This record gives calculated Young's modulus and density for 9 crystals of three elements. The calculations were run in the unnamed code with rVV10. No calculation was needed for the mean atomic mass, which followed from the formula.

```
crystal	structure	Young's modulus (GPa)	density (g/cm³)	mean atomic mass (u)
ZrSeS	P6_3mc	50	4.505	67.4
NbMoS4	C2/m	72	4.545	52.8
CdGeS2	P4/mmm	93	4.934	62.3
ZrTiSe6	Pm	46	5.373	76.6
AsP3Te6	Cm	38	5.444	93.3
ZnHg2S3	P1	40	6.763	93.8
GePb3Se4	C2/m	34	6.770	126.3
Bi2Se2S	R-3m	56	7.000	121.6
Bi2TeSe2	Cm	41	7.197	140.7
```

A higher Young's modulus mostly went together with a lower mean atomic mass. Against the tendency, Bi2Se2S shows a higher Young's modulus than ZrTiSe6 (56 GPa vs. 46 GPa), while its mean atomic mass is higher (121.6 u vs. 76.6 u).

The Young's modulus was highest for CdGeS2 (93 GPa) and lowest for GePb3Se4 (34 GPa). The mean Young's modulus was 62 GPa among the 5 crystals that contain sulfur and 40 GPa among the rest.